Below are the work function and surface energy of 10 films that contain germanium. Every value was computed with PBEsol using VASP 6.6.1.

| crystal | crystal structure | film | work function (eV) | surface energy (J/m²) |
|---|---|---|---|---|
| Ge2SnPb2C(100) | I-4m2 | 8.3 Å | 4.41 | 0.62 |
| HfTiCu2Ge2(100) | I4mm | 3.7 Å | 4.21 | 2.15 |
| GeSn(10-10) | NiAs type | 10.0 Å | 4.12 | 0.40 |
| MgGeN2(10-10) | R-3m | 5.1 Å | 3.61 | 1.80 |
| CoGe(001) | P2_13 | 9.2 Å | 4.56 | 1.59 |
| TiNiGe(001) | Pnma | 7.1 Å | 4.03 | 2.58 |
| NiRuSiGe(001) | P2_1 | 9.4 Å | 4.78 | 1.90 |
| GeSiC2(11-20) | R3m | 9.5 Å | 4.72 | 2.03 |
| NiPt5SiGe3(010) | Amm2 | 5.2 Å | 5.12 | 1.42 |
| MnGe(001) | P2_13 | 4.7 Å | 4.43 | 1.53 |

The work function is largest for NiPt5SiGe3(010) and smallest for MgGeN2(10-10), at 5.12 eV and 3.61 eV respectively. Set against each other, the work function and the surface energy of these crystals show no clear connection. Averaged over the 3 entries that contain silicon, the work function comes to 4.87 eV, against 4.20 eV for the remaining crystals.